Crystals of space group R-3m that contain bismuth, calculated lattice parameter a, band gap and formation energy

Unnamed-code calculations with rVV10 provided the lattice parameter a, band gap and formation energy of the 9 crystals of space group R-3m that contain bismuth in the table. Values of the mean atomic mass were not calculated but follow from the composition stated in the formula.

| crystal | a (Å) | band gap (eV) | formation energy (eV/atom) | mean atomic mass (u) |
|---|---|---|---|---|
| Zr2AlRh4Bi | 4.55 | 0.0 | −0.7091 | 103.8 |
| Bi8Te9 | 4.51 | 0.0 | −0.2015 | 165.9 |
| Bi8Se9 | 4.28 | 0.0 | −0.3370 | 140.2 |
| Bi8S9 | 4.15 | 0.0 | −0.4306 | 115.3 |
| SnBiSbTe4 | 4.47 | 0.2 | −0.2144 | 137.1 |
| PbBi2Te2S2 | 4.32 | 0.3 | −0.4383 | 134.9 |
| GeBiSbTe4 | 4.40 | 0.4 | −0.1528 | 130.5 |
| Bi2TeSe2 | 4.33 | 0.5 | −0.3002 | 140.7 |
| GeBi2Te4 | 4.43 | 0.5 | −0.1887 | 143.0 |

The formation energy does not vary in any consistent way with the lattice parameter a among these crystals.